## Films with (001) faces: density of states near the Fermi level and work function

The table lists the density of states near the Fermi level and work function of 13 films with (001) faces, calculated with PW91 in VASP 6.6.1. The crystal structures come from an earlier relaxation with PBE.

| crystal | crystal structure | film | DOS within 0.2 eV of the Fermi level (states/eV per atom) | work function (eV) |
|---|---|---|---|---|
| FeB(001) | Pnma | 8.0 Å | 0.69 | 4.76 |
| Au(001) | bcc | 11.6 Å | 0.29 | 4.99 |
| Ni3Sn4(001) | C2/m | 5.1 Å | 0.75 | 4.38 |
| Ni3Si2Ge(001) | Pmmn | 14.3 Å | 0.24 | 4.19 |
| TiSe(001) | Pnma | 12.5 Å | 1.21 | 4.03 |
| Fe2Ni(001) | I4/mmm | 22.2 Å | 0.89 | 4.65 |
| TiSi2(001) | Cmcm | 12.5 Å | 0.29 | 4.46 |
| GaW4S8(001) | F-43m | 4.9 Å | 0.41 | 4.42 |
| AlNi(001) | Pmmn | 20.4 Å | 0.58 | 3.88 |
| NiSi(001) | Pmmn | 9.4 Å | 0.30 | 4.19 |
| MoSiGe(001) | Cmcm | 11.6 Å | 0.57 | 4.25 |
| MgAl2Cu(001) | Cmcm | 3.6 Å | 0.83 | 4.11 |
| NbC(001) | rock salt | 11.2 Å | 0.38 | 3.72 |

Sorting by work function leaves the density of states near the Fermi level without any clear pattern. The density of states near the Fermi level ranges from 0.24 states/eV per atom for Ni3Si2Ge(001) to 1.21 states/eV per atom for TiSe(001). Averaged over the 4 crystals that contain silicon, the density of states near the Fermi level is 0.35 states/eV per atom, against 0.67 states/eV per atom for the others.